Defect formation energy and maximum shift of a host atom of point defects in crystals that contain tellurium

Given below: defect formation energy and maximum shift of a host atom of 10 point defects in crystals that contain tellurium. All values were calculated with rVV10, using the unnamed code.

| crystal | crystal structure | defect | defect formation energy (eV) | max. shift of a host atom (Å) |
|---|---|---|---|---|
| W4Te5S3 | P3m1 | S vacancy (site 2 of 3), cell of 47 atoms | 3.8 | 0.060 |
| Mo4Te5Se3 | Pm | Mo-on-Se antisite (site 1 of 3), cell of 24 atoms | 3.5 | 0.267 |
| Mo2Te2SeS | Cm | S vacancy (site 2 of 2), cell of 23 atoms | 3.4 | 0.122 |
| Hf5Te3Se7 | P3m1 | Te vacancy (site 1 of 3), cell of 44 atoms | 2.6 | 0.286 |
| GeBiSbTe4 | R-3m | Te-on-Ge antisite (site 1 of 2), cell of 42 atoms | 1.0 | 0.301 |
| Ge4SnTe4Se | R3m | Ge vacancy (site 4 of 4), cell of 29 atoms | 0.9 | 0.170 |
| GeSnSb4Te8 | R-3m | Te-on-Sb antisite (site 2 of 2), cell of 42 atoms | 0.9 | 0.260 |
| NbWTeSe3 | P3m1 | Cu interstitial, cell of 25 atoms | 0.7 | 0.243 |
| Sn3Te4 | R-3m | Ne interstitial, cell of 29 atoms | 0.6 | 0.185 |
| GeBi2Te4 | R3m | Li interstitial, cell of 29 atoms | −0.7 | 0.194 |

Sorting by maximum shift of a host atom gives no clear order in the defect formation energy. The Te-on-Ge antisite in GeBiSbTe4 has the largest maximum shift of a host atom in the table, 0.301 Å, and the S vacancy in W4Te5S3 the smallest, 0.060 Å.